For 9 crystals of four elements, the densities of states near the Fermi level were calculated with PBE using FLEUR. The results are collected in the following table. The crystal structures used in these calculations had previously been relaxed with rev-vdW-DF2. Mean atomic masses are included for reference. They follow from the formula and are not outputs of the calculations. Whether all of these crystals can actually be prepared is not determined by the calculations, and several of them exist only on paper.

| crystal | structure | DOS within 0.2 eV of the Fermi level (states/eV per atom) | mean atomic mass (u) |
|---|---|---|---|
| NbWP2Br2 | P-6m2 | 0.71 | 83.1 |
| NiBPN | P-6m2 | 0.53 | 28.6 |
| CuGeSb2S5 | P3m1 | 0.46 | 60.0 |
| CuGeSb2Te5 | P3m1 | 0.46 | 113.1 |
| PtW2Te4Se2 | P3m1 | 0.41 | 136.8 |
| Ge2SnPb2C | P3m1 | 0.40 | 115.1 |
| GaGe2SbTe5 | P3m1 | 0.29 | 108.3 |
| Si2Ge2SnC | P3m1 | 0.27 | 55.4 |
| CdPbSeS | Amm2 | 0.11 | 107.7 |

Of the crystals in the table, NbWP2Br2 has the highest density of states near the Fermi level at 0.71 states/eV per atom, and CdPbSeS the lowest at 0.11 states/eV per atom. Sorting the crystals by mean atomic mass does not bring out any consistent trend in the density of states near the Fermi level.